## Basal-plane product of resistivity and mean free path, Fermi velocity, density of states near the Fermi level and Drude plasma energy of crystals that contain silver

The table below gives the basal-plane product of resistivity and mean free path, Fermi velocity, density of states near the Fermi level and Drude plasma energy of 7 crystals that contain silver. All values come from PBE calculations carried out in VASP.

\begin{tabular}{lrrrrr}
\hline
crystal & structure & basal-plane product of resistivity and mean free path (×10⁻¹⁶ Ω m²) & mean Fermi velocity (×10⁵ m/s) & DOS within 0.2 eV of the Fermi level (states/eV per atom) & Drude plasma energy (eV) \\
\hline
Al3Ag & P-6m2 & 8.1 & 10.7 & 0.322 & 8.8 \\
Ga2Ag & R-3m & 7.8 & 11.1 & 0.335 & 8.7 \\
CdAg2Au & P3m1 & 9.7 & 11.0 & 0.299 & 7.9 \\
CuAgSnBi & P3m1 & 10.3 & 8.2 & 0.401 & 6.6 \\
NiAgSn2 & P-3m1 & 9.4 & 7.5 & 0.447 & 6.3 \\
CuAgPtIr & P3m1 & 6.9 & 3.0 & 1.117 & 5.1 \\
TiAl2Ag & P3m1 & 10.1 & 2.3 & 0.946 & 3.6 \\
\hline
\end{tabular}

For the density of states near the Fermi level, CuAgPtIr marks the upper end of the table at 1.117 states/eV per atom, and CdAg2Au marks the lower end at 0.299 states/eV per atom. On the whole, the density of states near the Fermi level falls as the Drude plasma energy rises, although the trend admits exceptions. Al3Ag and CdAg2Au depart from the trend. With a Drude plasma energy of 8.8 eV, Al3Ag exceeds CdAg2Au (7.9 eV), yet the density of states near the Fermi level of Al3Ag, 0.322 states/eV per atom, is higher than that of CdAg2Au, 0.299 states/eV per atom.